# Calculated band gap and effective electron mass for crystals that contain chlorine

I calculated the band gap and effective electron mass of 7 crystals that contain chlorine with SCAN in VASP, and the results are in the table below. The relaxation of the structures was done separately, with PBEsol, before these calculations. The mean atomic mass column does not come from the calculations but from the chemical formula.

| crystal | structure | mean atomic mass (u) | band gap (eV) | electron mass (mₑ) |
|---|---|---|---|---|
| NaMnCl3 | R-3 | 36.86 | 3.3 | 4.447 |
| BaCl2 | Pnma | 69.41 | 5.6 | 0.684 |
| CsKCl2 | Cmcm | 60.73 | 5.2 | 0.462 |
| CsNaCl2 | Cmcm | 56.70 | 5.5 | 0.433 |
| CsAgCl2 | Cmcm | 77.92 | 2.8 | 0.394 |
| BaPbCl6 | R-3m | 69.65 | 0.7 | 0.246 |
| Rb2Sn2BrCl5 | Cmmm | 66.55 | 0.9 | 0.211 |

The smallest effective electron mass belongs to Rb2Sn2BrCl5, at 0.211 mₑ. The largest belongs to NaMnCl3, at 4.447 mₑ. Looking down the columns, the crystals with the larger band gap usually also have the larger effective electron mass. CsNaCl2 and NaMnCl3 go against this. The band gap of CsNaCl2 is larger (5.5 eV against 3.3 eV), but its effective electron mass is smaller than that of NaMnCl3 (0.433 mₑ against 4.447 mₑ).